Computed defect formation energy and outward shift of the neighbours for point defects in crystals that contain silicon

Below are 13 point defects in crystals that contain silicon. The defect formation energy and outward shift of the neighbours shown for them are PET-OMAD-S results from UPET 0.3.1.

| crystal | crystal structure | defect | defect formation energy (eV) | mean outward shift of neighbours (Å) |
|---|---|---|---|---|
| W4Si5Ge3 | Cm | Si-on-Ge antisite (site 1 of 3), cell of 36 atoms | −0.655 | −0.02 |
| TiPdSi2 | Pmn2_1 | Ti-on-Si antisite (next to 4 Pd, 4 Si and 3 Ti), cell of 32 atoms | −0.268 | 0.03 |
| Si4GeC3 | Cm | Si-on-Ge antisite, cell of 32 atoms | −0.267 | −0.02 |
| Si3Ge2SnC2 | P3m1 | Ge-on-Sn antisite, cell of 32 atoms | −0.197 | −0.14 |
| MgIr2Si | Heusler | Mg-on-Si antisite, cell of 32 atoms | 0.116 | 0.08 |
| Ti3NbSi4 | Pmmm | Nb-on-Ti antisite (next to 8 Si and 4 Ti), cell of 32 atoms | 0.393 | 0.02 |
| SiPb2Se4 | P2_1/c | Se vacancy (site 4 of 4), cell of 27 atoms | 1.948 | −0.27 |
| Si3Ge5Sn2 | Imm2 | Si vacancy (site 1 of 2), cell of 29 atoms | 2.088 | −0.33 |
| Si3Ge13 | Cm | Si vacancy (site 3 of 3), cell of 31 atoms | 2.180 | −0.30 |
| WMoSi4 | C2/m | Si vacancy (next to 2 Mo, 5 Si and 3 W), cell of 35 atoms | 2.237 | −0.01 |
| SiGe7 | Pmm2 | Si vacancy, +3% biaxial strain in the (100) plane, cell of 31 atoms | 2.455 | −0.32 |
| SiC | wurtzite | C vacancy, +1.5% biaxial strain in the (0001) plane, cell of 35 atoms | 3.478 | 0.08 |
| Ti2Si3Ge | C2 | Ti vacancy (next to 2 Ge and 8 Si), cell of 35 atoms | 3.752 | −0.04 |

The defect formation energy and the outward shift of the neighbours do not track each other here. Knowing one tells you little about the other. 7 of the crystals contain germanium. Their average outward shift of the neighbours comes to −0.17 Å. The other crystals average −0.01 Å.